For 10 crystals that contain nickel, the table gives the density and volume per atom as r2SCAN calculations in GPAW yield them. The mean atomic mass in the table follows from the formula and not from the calculations.

| crystal | density (g/cm³) | volume per atom (Å³) | mean atomic mass (u) |
|---|---|---|---|
| LuNiSb (half-Heusler) | 9.80 | 20.1 | 118.5 |
| NiSn (CsCl type) | 9.30 | 15.8 | 88.7 |
| NiCuAuSn (Pmm2) | 11.87 | 15.3 | 109.5 |
| NiGe2 (Cmce) | 7.63 | 14.8 | 68.0 |
| Ni2Ir5Si2Ge2 (P3m1) | 13.84 | 14.0 | 116.4 |
| Al5Ni2Cu2Ir (Cm) | 6.93 | 13.7 | 57.2 |
| CoNiPtSi3 (Pmm2) | 8.08 | 13.6 | 66.2 |
| TiAl8Co4NiPt2 (Imm2) | 7.65 | 12.9 | 59.3 |
| Co2Ni2SiGe (P-6m2) | 8.47 | 11.0 | 56.0 |
| FeCoNi2B4 (Pm) | 7.35 | 7.8 | 34.4 |

At the top of the range in volume per atom stands LuNiSb with 20.1 Å³. At the bottom stands FeCoNi2B4 with 7.8 Å³. The table shows a tendency for the volume per atom to increase along with the mean atomic mass. Ni2Ir5Si2Ge2 and NiSn run against this trend: Ni2Ir5Si2Ge2 has the higher mean atomic mass (116.4 u against 88.7 u), yet its volume per atom is smaller, 14.0 Å³ against 15.8 Å³. Calculations like these do not establish that every crystal here can be made. Several exist only on paper.